# Crystals that contain mercury, shear modulus, bulk modulus and Debye temperature from calculation

We report calculated shear modulus, bulk modulus and Debye temperature for 11 crystals that contain mercury. Calculations used Stillinger-Weber in LAMMPS.

| crystal | structure | shear modulus (GPa) | bulk modulus (GPa) | elastic Debye temperature (K) |
|---|---|---|---|---|
| Hg3Te2S | P3m1 | 16.11 | 48.75 | 151 |
| Hg2SeS | Cc | 21.29 | 59.39 | 183 |
| Zn3HgTe4 | Cm | 19.81 | 52.67 | 191 |
| ZnHg3Se2S2 | Pm | 23.53 | 63.80 | 204 |
| HgCdSe2 | Pmn2_1 | 24.45 | 52.57 | 205 |
| Cd2Hg2Te2SeS | Pmm2 | 20.39 | 48.07 | 185 |
| Hg4TeSe2S | Amm2 | 18.04 | 52.00 | 163 |
| CdHgSeS | Ima2 | 28.10 | 58.26 | 229 |
| Hg4TeSeS2 | Pm | 19.08 | 55.90 | 170 |
| Hg4TeS3 | I-42m | 20.84 | 60.58 | 181 |
| CdHgTeSe | R3m | 19.51 | 46.67 | 178 |

A higher shear modulus is mostly accompanied by a higher Debye temperature. Hg2SeS deviates from this trend: its shear modulus (21.29 GPa) exceeds that of Zn3HgTe4 (19.81 GPa), yet its Debye temperature (183 K) is lower than that of Zn3HgTe4 (191 K). The 7 crystals that contain tellurium have a mean Debye temperature of 174 K, against 205 K for the remainder. The highest Debye temperature is found for CdHgSeS, the lowest Debye temperature for Hg3Te2S.